The table lists the change in volume per atom, distance to the site's neighbours and maximum gap near the Fermi level of 15 point defects in crystals that contain niobium, calculated with r2SCAN in the unnamed code.

```
crystal     crystal structure                      defect  change in volume (%)  mean distance to neighbours (Å)  max. gap near the Fermi level (eV)
NbAlO4                   C2/m                      25% Ga                 1.474                           1.9705                               4.031
LiNbO3                    R3c                      25% Cu                 1.438                           2.3707                               1.393
YNbO4                    C2/c                     6.25% N                 0.640                           1.9712                               2.297
TaNbV2O10                  Pm                        5% N                 0.207                           1.6677                               0.737
LaNbO4                 I4_1/a                    12.5% Hf                 0.086                           1.9769                               4.490
NbN                    I4_1md  Ta-doped, cell of 36 atoms                −0.039                           2.2188                               0.531
LiNb3O8                  Cmcm  Pt-doped, cell of 48 atoms                −0.332                           1.9745                               1.773
Nb2Cu3O8                  P-1   W-doped, cell of 26 atoms                −0.394                           1.9508                               0.961
TaNb2N3                    Cm  Mo-doped, cell of 36 atoms                −0.418                           2.2228                               0.522
TaNbO5                   Immm   W-doped, cell of 28 atoms                −0.544                           1.8946                               2.220
NbGaO4                   C2/m  Al-doped, cell of 36 atoms                −0.933                           1.9213                               4.034
Ca2NbBiO6                Amm2   W-doped, cell of 40 atoms                −0.933                           1.8256                               2.103
KNbO3                    Amm2  Sr-doped, cell of 30 atoms                −1.504                           2.7843                               2.137
Nb2FePtSn2              I-42d   P-doped, cell of 24 atoms                −1.895                           2.7780                               0.686
Nb2O5                    C2/c  Fe-doped, cell of 28 atoms                −3.135                           1.8786                               1.387
```

In this table, the change in volume per atom and the maximum gap near the Fermi level show no clear relation. Averaged over the 12 crystals that contain oxygen, the maximum gap near the Fermi level is 2.297 eV. Over the remaining crystals it is 0.580 eV. Of all entries, LaNbO4 with 12.5% Hf has the largest maximum gap near the Fermi level (4.490 eV). The smallest belongs to Mo-doped TaNb2N3 (0.522 eV).